Table of mean nearest-neighbour distance, electron affinity and minimum direct gap for films with (11-20) faces

The table lists the mean nearest-neighbour distance, electron affinity and minimum direct gap of 21 films with (11-20) faces. All values were calculated with PBEsol in VASP 6.6.1.

| crystal | crystal structure | film | mean nearest-neighbour distance (Å) | electron affinity (eV) | minimum direct gap (eV) |
|---|---|---|---|---|---|
| CdO(11-20) | wurtzite | 7.2 Å | 2.14 | 5.277 | 0.76 |
| AlGa2SbP2(11-20) | P3m1 | 6.0 Å | 2.39 | 4.946 | 0.20 |
| GaCuS2(11-20) | P3m1 | 5.6 Å | 2.22 | 4.438 | 0.88 |
| ZnSiP2(11-20) | P3m1 | 3.7 Å | 2.19 | 4.226 | 1.84 |
| Al4GaSb5(11-20) | R3m | 8.7 Å | 2.66 | 4.208 | 1.05 |
| AlGaSbAs(11-20) | – | 8 Å, Sb at the surface | 2.47 | 4.158 | 0.89 |
| GeTe(11-20) | R3m | 8.3 Å | 2.77 | 4.100 | 0.69 |
| In3Sb2P(11-20) | P3m1 | 8.9 Å | 2.67 | 3.917 | 0.85 |
| GaSb(11-20) | wurtzite | 8.6 Å | 2.63 | 3.906 | 1.27 |
| NaBiSe2(11-20) | R3m | 9.8 Å | 2.71 | 3.873 | 1.37 |
| AlInSbP(11-20) | P3m1 | 8.5 Å | 2.46 | 3.855 | 1.29 |
| ZnHgSeS(11-20) | P3m1 | 4.1 Å | 2.33 | 3.851 | 2.09 |
| Al3AsP2(11-20) | P3m1 | 3.9 Å | 2.32 | 3.838 | 2.22 |
| AlGa3InP5(11-20) | R3m | 3.9 Å | 2.31 | 3.796 | 2.02 |
| Al3GaSb4(11-20) | R3m | 4.4 Å | 2.62 | 3.790 | 1.40 |
| ScInSeS(11-20) | – | 7 Å, Se at the surface | 2.59 | 3.755 | 1.22 |
| CdTe(11-20) | wurtzite | 6.9 Å | 2.76 | 3.635 | 1.85 |
| SrMg4PbC2O2(11-20) | – | 8 Å, Pb at the surface | 2.11 | 3.417 | 0.51 |
| ZnAlAsSe(11-20) | R3m | 4.0 Å | 2.39 | 3.348 | 2.45 |
| MgCdTe2(11-20) | P3m1 | 4.6 Å | 2.74 | 3.219 | 2.60 |
| LaGaO3(11-20) | R-3c | 5.5 Å | 2.00 | 3.012 | 3.04 |

Where the electron affinity is larger, the minimum direct gap is mostly smaller. ZnSiP2(11-20) is an exception. Its electron affinity is larger than that of SrMg4PbC2O2(11-20), 4.226 eV against 3.417 eV. Yet its minimum direct gap is larger, 1.84 eV against 0.51 eV.